Listed are 9 films with (010) faces that contain arsenic together with their minimum direct gap and ionisation energy. The values were calculated in VASP with PBE+D3(BJ). Relaxation of the crystal structures had been carried out beforehand with PBE.

```
crystal           crystal structure                     film  minimum direct gap (eV)  ionisation energy (eV)
Al2Ga2InAs5(010)                 Cm                    8.2 Å                     1.14                     5.1
AlGa2Sb2As(010)                Imm2                    4.3 Å                     1.06                     4.9
Ga3Sb2As(010)                  Imm2                   12.9 Å                     0.33                     4.6
Al4InAs2P3(010)                  Cm                    4.0 Å                     2.15                     5.7
Al2InAsP2(010)                    –  12 Å, As at the surface                     1.73                     5.3
Ca4LiGaAs4(010)                  Cm                    4.2 Å                     1.06                     4.5
Ga3SbAs2(010)                  Imm2                   18.8 Å                     0.34                     4.6
AlGa2SbAs2(010)                Imm2                   18.8 Å                     0.56                     4.7
In3AsP2(010)                   Imm2                   19.2 Å                     0.57                     5.0
```

The minimum direct gap ranges from 0.33 eV for Ga3Sb2As(010) to 2.15 eV for Al4InAs2P3(010). In general, a higher ionisation energy goes together with a larger minimum direct gap in this set, although the relation is not strict. One departure from this pattern concerns AlGa2SbAs2(010) and Ca4LiGaAs4(010). The ionisation energy of AlGa2SbAs2(010) is higher (4.7 eV against 4.5 eV), while its minimum direct gap is smaller (0.56 eV against 1.06 eV). A mean minimum direct gap of 0.57 eV is found for the 4 entries that contain antimony, compared with 1.33 eV for the rest of the table.